## Overview of band gap on the k-point mesh and maximum atomic spin moment in crystals of four elements

This page collects the band gap on the k-point mesh and maximum atomic spin moment of 13 crystals of four elements, as calculated with PBE+U in VASP 6.6.1. A gap below 0.1 eV counts as zero. The mean atomic mass depends only on the formula, so it is not an outcome of the calculations.

| crystal | structure | gap on the k-point mesh (eV) | max. spin moment of an atom (μB) | mean atomic mass (u) |
|---|---|---|---|---|
| Ba2NiOsO6 | P-3m1 | 0.00 | 1.82 | 62.0 |
| NaSrV2O6 | P4/mmm | 0.00 | 0.68 | 30.8 |
| Sr2FeSb2O6 | I4/mmm | 0.00 | 4.16 | 51.9 |
| TiFeAgO4 | Imma | 0.96 | 4.25 | 39.4 |
| RbCrFeF6 | Imma | 2.25 | 3.78 | 34.1 |
| Rb4CdCo3F12 | P1 | 3.18 | 2.79 | 43.0 |
| LiNiMo2O8 | C2/c | 0.00 | 1.82 | 32.1 |
| LaMnWO6 | Cc | 1.50 | 3.85 | 52.6 |
| Li2CrCoF7 | C2/m | 2.85 | 2.94 | 23.4 |
| Ba4La2Co6O13 | Fmmm | 1.70 | 2.59 | 55.5 |
| Rb2V2In2O7 | P-31m | 0.94 | 1.89 | 47.3 |
| NaMn3Fe4O12 | Im-3 | 0.00 | 4.16 | 30.2 |
| MnCoAgF6 | P321 | 0.14 | 4.08 | 37.3 |

Set against each other, the band gap on the k-point mesh and the maximum atomic spin moment of these crystals show no clear connection. Of the crystals in the table, 4 contain iron. Their mean maximum atomic spin moment is 4.09 μB, while that of the others is 2.50 μB. The maximum atomic spin moment ranges from 0.68 μB for NaSrV2O6 up to 4.25 μB for TiFeAgO4. Whether all of these crystals can be made is not something these calculations show. Some of them have only ever been modelled.